Crystals that contain tin compared by formation energy and Poisson's ratio

The table below lists the formation energy and Poisson's ratio of 6 crystals that contain tin, calculated with r2SCAN+rVV10 in the unnamed code.

```
crystal	structure	formation energy (eV/atom)	Poisson's ratio
Zr2TiSnN4Cl4	Fmm2	-1.59	0.2212
SnS	Pnma	-0.58	0.2262
Sn3PbTe4	Pm-3m	-0.33	0.2297
Ge7SnTe4	Cm	0.02	0.2632
SiSnS4	P-4m2	-0.58	0.2671
Ge3Sn5Te4	Cm	0.03	0.3001
```

In most cases, a crystal with a higher Poisson's ratio also has a higher formation energy, though this should be read as a tendency rather than a strict rule. The tendency does not hold for SiSnS4 and Sn3PbTe4. With a higher Poisson's ratio (0.2671 against 0.2297), SiSnS4 still has a lower formation energy (−0.58 eV/atom against −0.33 eV/atom). Of the crystals in the table, Ge3Sn5Te4 has the highest formation energy, 0.03 eV/atom, and Zr2TiSnN4Cl4 the lowest, −1.59 eV/atom.